Table of density and band gap, calculated with PBEsol in VASP, covering 15 crystals that contain yttrium.

| crystal | density (g/cm³) | band gap (eV) |
|---|---|---|
| Y2Cu3BiO6 (C2/m) | 5.95 | 2.296 |
| Y2GaTlO6 (R3) | 6.98 | 1.602 |
| LaYIn2O6 (P3m1) | 6.87 | 1.461 |
| Y3GaCu4O8 (C2/m) | 5.30 | 1.430 |
| YAl2InN4 (Pmm2) | 5.94 | 1.227 |
| YScGa2N4 (R3m) | 6.17 | 0.637 |
| YSc2AlN4 (Cmme) | 4.74 | 0.242 |
| YSc6GaN8 (C2) | 4.91 | 0.210 |
| Y2Pd2BiSb (R3m) | 8.46 | 0.182 |
| YCo2Ni2B (C222) | 7.84 | 0.000 |
| YBiSe2 (P4/mmm) | 7.28 | 0.000 |
| Y3ReB7 (Cmcm) | 6.87 | 0.000 |
| YRuB (P-62m) | 7.66 | 0.000 |
| YGa6 (Pm-3m) | 4.22 | 0.000 |
| LiY2MgNi (Cmmm) | 3.95 | 0.000 |

Y2Pd2BiSb has the highest density, at 8.46 g/cm³. LiY2MgNi has the lowest, at 3.95 g/cm³. In this table the band gap and the density show no clear relation.